Net spin moment per atom and density of states near the Fermi level in a set of crystals that contain cobalt

The table below lists the net spin moment per atom and density of states near the Fermi level of 12 crystals that contain cobalt, calculated with PBEsol in GPAW 26.7.0. Prior to these calculations, the structures had been relaxed with PBE. The column for mean atomic mass requires no calculation, since it is determined by the chemical formula.

```
crystal            mean atomic mass (u)  net moment per atom (μB)  DOS within 0.2 eV of the Fermi level (states/eV per atom)
BaCo2CO (Fmmm)                     56.6                       0.0                                                        0.5
Rb4CoAuC4 (P-3m1)                  64.6                       0.0                                                        0.5
Li2CoNiO4 (P-3m1)                  24.4                       0.1                                                        0.5
La2TiCoO6 (Fm-3m)                  48.1                       0.3                                                        0.5
MgCo3C (Pm-3m)                     42.6                       0.2                                                        0.7
Co4AgRh (P-6)                      74.4                       1.3                                                        0.8
FeCoPt2 (I-4m2)                   126.2                       1.4                                                        0.9
ZnCo3N (Pm-3m)                     51.2                       0.6                                                        1.0
LiCo3C (Pm-3m)                     39.1                       0.4                                                        1.0
Fe3Co2Ni (P4/mmm)                  57.3                       2.1                                                        1.1
CoAg (CsCl type)                   83.4                       0.9                                                        1.2
Mn2CoSn (F-43m)                    71.9                       1.8                                                        1.4
```

In general, the net spin moment per atom is larger where the density of states near the Fermi level is higher. A counterexample is provided by LiCo3C and Co4AgRh. The former has the higher density of states near the Fermi level, 1.0 states/eV per atom as opposed to 0.8 states/eV per atom, but the smaller net spin moment per atom, 0.4 μB as opposed to 1.3 μB. Averaged over the 4 crystals that contain carbon, the net spin moment per atom is 0.2 μB. The average for the other crystals is 1.1 μB.